We calculated the band gap and net spin moment per atom of 15 crystals of three elements with HSE06, using VASP. The results are summarized in the table. The structures used here come from an earlier relaxation with r2SCAN. Unlike the other columns, the mean atomic mass is taken from the formula, not calculated.

```
crystal            band gap (eV)  net moment per atom (μB)  mean atomic mass (u)
MnPd2Sn (Heusler)            0.0                     1.141                 96.62
Al7Co5Pt2 (P2/m)             0.0                     0.312                 62.41
Cr2SbTe (P-6m2)              0.0                     1.754                 88.34
LaMnO3 (R-3c)                0.0                     0.800                 48.37
Mn3ZnTe4 (P-43m)             1.3                     1.875                 92.57
TiTaO4 (P-42_1m)             1.7                     0.167                 48.80
CrGeO3 (R-3)                 1.7                     0.000                 34.52
Ca2Cr2O5 (Pbam)              1.8                     0.667                 29.35
Li2MnN2 (P-3m1)              2.0                     0.600                 19.37
Sr3Mn2O8 (R-3m)              3.2                     0.308                 38.52
MnGeO3 (R-3)                 3.6                     0.000                 35.11
TiNiO3 (R3c)                 4.0                     0.000                 30.91
YCrO3 (Pnma)                 4.1                     0.600                 37.78
LaCrO3 (R-3c)                4.5                     0.000                 47.78
HfNiO3 (R3c)                 5.2                     0.000                 57.04
```

On the whole, the net spin moment per atom and the band gap move in opposite directions: a larger net spin moment per atom mostly goes with a smaller band gap. The trend does not hold for YCrO3 and CrGeO3. Although YCrO3 has a larger net spin moment per atom (0.600 μB versus 0.000 μB), its band gap is larger, at 4.1 eV compared with 1.7 eV.